This report covers 7 point defects in crystals that contain iron. Their change in volume per atom and distance to the site's neighbours were obtained from MACE-MPA-0 calculations carried out with MACE 0.3.16.

```
crystal   crystal structure                                             defect  change in volume (%)  mean distance to neighbours (Å)
FeNi3            Cu3Au type                         Be-doped, cell of 32 atoms                -0.603                            2.482
Fe5Co2                 Fmmm  12.5% Pt, +1.2% biaxial strain in the (001) plane                 1.019                            2.524
Fe2CoNi2                 Cm                                             25% Mn                -0.031                            2.538
Fe                      bcc                         Mg-doped, cell of 32 atoms                 0.913                            2.560
GaFe3            Cu3Au type                                             25% Zn                -0.317                            2.580
Fe6PdPt              P4/mmm                                           16.7% Ru                 1.781                            2.671
AlFe3H                Pm-3m                                           14.3% Cd                 2.483                            2.683
```

The distance to the site's neighbours spans the range from 2.482 Å for Be-doped FeNi3 to 2.683 Å for AlFe3H with 14.3% Cd. A larger change in volume per atom is usually found in the crystals with a larger distance to the site's neighbours, although not in every case. An example that breaks the trend is GaFe3 with 25% Zn, which has a larger distance to the site's neighbours than Fe5Co2 with 12.5% Pt (2.580 Å and 2.524 Å) but a change in volume per atom that is smaller (-0.317 % and 1.019 %).